### Crystals of space group R-3m: volume per atom and density

Using PBE as implemented in the unnamed code, the volume per atom and density were calculated for 8 crystals of space group R-3m. The results are shown below. Unlike the other columns, the mean atomic mass comes straight from the formula and not from the calculations.

| crystal | mean atomic mass (u) | volume per atom (Å³) | density (g/cm³) |
|---|---|---|---|
| Si2F | 25.06 | 12.9 | 3.23 |
| ZnO | 40.69 | 10.1 | 6.66 |
| Al4Ga3 | 45.30 | 17.5 | 4.31 |
| Ge2SbO3 | 52.50 | 18.1 | 4.83 |
| Ge4I | 83.48 | 31.6 | 4.39 |
| InPd | 110.62 | 18.1 | 10.16 |
| CaPb2 | 151.49 | 35.0 | 7.19 |
| Pd2Bi2Te | 151.68 | 25.7 | 9.82 |

If we order the crystals by volume per atom, the mean atomic mass mostly increases along the list as well. A case that runs against it is Si2F, whose volume per atom of 12.9 Å³ exceeds the 10.1 Å³ of ZnO, while its mean atomic mass of 25.06 u is lower than the value for ZnO, 40.69 u. Of the crystals in the table, CaPb2 has the largest volume per atom, 35.0 Å³, and ZnO the smallest, 10.1 Å³.